**Table of formation energy, minimum direct gap and lattice parameter a for crystals of space group P3m1 that contain nitrogen**

The table below lists the formation energy, minimum direct gap and lattice parameter a I have calculated so far for 7 crystals of space group P3m1 that contain nitrogen, using PW91 in SIESTA 5.4.2. The mean atomic mass column is taken from the formulas and not from any of the runs.

```
crystal     mean atomic mass (u)  formation energy (eV/atom)  minimum direct gap (eV)   a (Å)
Sc2Al3GaN6                 27.05                      -1.465                    1.971  3.0324
ScGaN2                     35.67                      -1.244                    2.247  3.3779
Y2AlInN4                   46.96                      -1.173                    1.113  3.6400
AlGaInN3                   42.26                      -0.659                    0.729  3.3038
AlInB2N4                   27.43                      -0.540                    0.903  2.9731
GaInN2                     53.14                      -0.264                    0.172  3.4155
InBN2                      38.41                      -0.013                    0.787  3.0930
```

I see a general tendency for a larger minimum direct gap to go with a lower formation energy. The trend does not hold for ScGaN2 and Sc2Al3GaN6. Although the minimum direct gap of ScGaN2 is larger (2.247 eV compared with 1.971 eV), its formation energy of -1.244 eV/atom is higher than the -1.465 eV/atom of Sc2Al3GaN6. Of the crystals in the table, ScGaN2 has the largest minimum direct gap (2.247 eV) and GaInN2 the smallest minimum direct gap (0.172 eV).